# Calculated substitution energy and density of states near the Fermi level for point defects in crystals that contain tellurium

For 11 point defects in crystals that contain tellurium, the substitution energy and density of states near the Fermi level were calculated at the rVV10 level using VASP 6.6.1. The results are collected in the following table.

| crystal | crystal structure | defect | substitution energy (eV) | DOS within 0.4 eV of the Fermi level (states/eV per atom) |
|---|---|---|---|---|
| Hf5Te3Se7 | P3m1 | Nb-doped, cell of 45 atoms | 1.65 | 0.294 |
| Hf3TaTeSe7 | P3m1 | Re-doped, cell of 48 atoms | 1.18 | 0.222 |
| TiMo3Te2Se6 | Imm2 | P-doped, cell of 24 atoms | 0.97 | 0.536 |
| NbMoTe4 | P-6m2 | W-doped, cell of 24 atoms | 0.60 | 0.454 |
| HfTe2 | CdI2 type | As-doped, cell of 27 atoms | 0.60 | 0.239 |
| Ge3Bi2Te6 | Cm | In-doped, cell of 33 atoms | -0.35 | 0.218 |
| MgSiTe3 | R3m | Ge-doped, cell of 35 atoms | -0.35 | 0.574 |
| VWTe2Se2 | P-6m2 | I-doped, cell of 24 atoms | -0.43 | 0.318 |
| AuGe2SbTe5 | P3m1 | Al-doped, cell of 36 atoms | -0.44 | 0.502 |
| HgSnTeSe | Pm | Ga-doped, −1.6% biaxial strain in the (100) plane, cell of 32 atoms | -0.52 | 0.361 |
| Sc2GeTe2Se2 | R3m | Cl-doped, cell of 28 atoms | -0.63 | 0.310 |

Plotting the substitution energy against the density of states near the Fermi level for these entries gives no recognizable trend.